The following table presents the distance to the site's neighbours, maximum gap near the Fermi level and change in volume per atom of 11 point defects in crystals that contain scandium, as calculated with r2SCAN+D3(BJ)-ATM using the unnamed code.

```
crystal,crystal structure,defect,mean distance to neighbours (Å),max. gap near the Fermi level (eV),change in volume (%)
Sc4C3,I-43d,"As-doped, cell of 28 atoms",2.51,0.4,4.7
ScZnInO4,R3m,"Ge-doped, cell of 28 atoms",1.99,2.0,-1.4
ScTaO4,Pnc2,"Hf-doped, cell of 24 atoms",2.08,3.9,0.4
Sc7InN8,C2/m,6.25% C,2.27,0.6,0.8
YSc4N5,C2/m,4% C,2.32,0.2,0.5
Sc2GeTe2Se2,Imm2,"In-doped, cell of 35 atoms",2.93,0.2,1.3
ScVO4,I4_1/a,"Ag-doped, cell of 24 atoms",1.96,1.1,0.5
Sc2Ge2O7,C2/m,"Si-doped, cell of 33 atoms",1.63,5.1,-1.5
Sc2Se3,R-3,"Sn-doped, cell of 40 atoms",2.80,0.6,0.7
ScN,rock salt,6.25% Ti,2.16,0.2,-1.4
Sc3InN4,P4/mmm,"Ge-doped, cell of 32 atoms",2.14,0.8,-1.8
```

Of all the entries, As-doped Sc4C3 shows the largest change in volume per atom (4.7 %), while Ge-doped Sc3InN4 shows the smallest change in volume per atom (-1.8 %). As a rule, though with some deviations, the crystals whose distance to the site's neighbours is larger are also those whose change in volume per atom is larger. One deviation concerns ScN with 6.25% Ti and Ag-doped ScVO4. The distance to the site's neighbours is larger for ScN with 6.25% Ti, at 2.16 Å against 1.96 Å, but the change in volume per atom of ScN with 6.25% Ti, -1.4 %, is smaller than that of Ag-doped ScVO4, 0.5 %.